# Net spin moments per atom of crystals that contain iron

Calculation setup: LDA+U, code GPAW 26.7.0. The table gives net spin moments per atom for 13 crystals that contain iron. The input structures are PBEsol-relaxed. Note on the mass column: it is determined by the formula and involves no calculation.

| crystal | net moment per atom (μB) | mean atomic mass (u) |
|---|---|---|
| Fe3O4 (Fd-3m) | 1.29 | 33.1 |
| BiFeO3 (R3m) | 1.00 | 62.6 |
| Fe3N4 (Fd-3m) | 0.71 | 31.9 |
| MnFeSb2O6 (R3) | 0.71 | 45.0 |
| Li2FeO3 (C2/m) | 0.67 | 19.6 |
| Cr3Fe2Se8 (R3m) | 0.65 | 69.2 |
| Cr3Fe2O8 (R3m) | 0.62 | 30.4 |
| Ba2NbFeO6 (P4/mmm) | 0.49 | 51.9 |
| TaFeSe2O2 (P2/m) | 0.00 | 71.1 |
| MgFe2O4 (I4_1/amd) | 0.00 | 28.6 |
| Li2FeO3 (Cmc2_1) | 0.00 | 19.6 |
| FeSbO3 (R3c) | 0.00 | 45.1 |
| Fe2O3 (R-3c) | 0.00 | 31.9 |

The mean atomic mass of MnFeSb2O6 (45.0 u) is close to that of FeSbO3 (45.1 u). Their net spin moment per atom values, 0.71 μB and 0.00 μB, are not. Sorted by mean atomic mass, the net spin moment per atom values are scattered without a clear pattern.

Whether every crystal listed can be made is not something these calculations tell you. Some are known only as calculated structures.